## Band gap and electron affinity for a set of films that contain arsenic

Consider 10 films that contain arsenic. For each of them, band gap and electron affinity were calculated with PBEsol, using GPAW 26.7.0, and the results are collected in the table. These values were computed on structures relaxed beforehand with PBE.

```
crystal          crystal structure   film  band gap (eV)  electron affinity (eV)
GaIn4As5(100)                 Imm2  4.3 Å            1.5                     3.6
GaIn2Sb2As(010)                 Cm  4.5 Å            1.2                     3.6
GaInAs2(11-20)                P3m1  4.2 Å            1.7                     3.7
Ga2AsP(11-20)                 P3m1  7.9 Å            1.6                     3.8
AlInSbAs(11-20)                R3m  4.4 Å            1.4                     3.8
ScAlAs2(11-20)                R-3m  3.8 Å            0.9                     4.0
Ga3Sb2As(11-20)               P3m1  6.4 Å            0.2                     4.5
AlGaAsN(11-20)                 R3m  7.2 Å            0.4                     4.7
Ga2SbAsP2(100)                Imm2  5.9 Å            0.3                     4.7
GaAuAsP(11-20)                 R3m  5.8 Å            0.3                     4.8
```

- Splitting the table helps. For the 4 crystals that contain indium, the mean electron affinity is 3.7 eV, and for the remaining ones it is 4.4 eV.
- Next, set band gap against electron affinity. On the whole, the crystals with a larger band gap are those with a smaller electron affinity.
- Against the tendency, Ga2AsP(11-20) combines a larger band gap than GaIn2Sb2As(010) (1.6 eV against 1.2 eV) with an electron affinity that is larger (3.8 eV against 3.6 eV).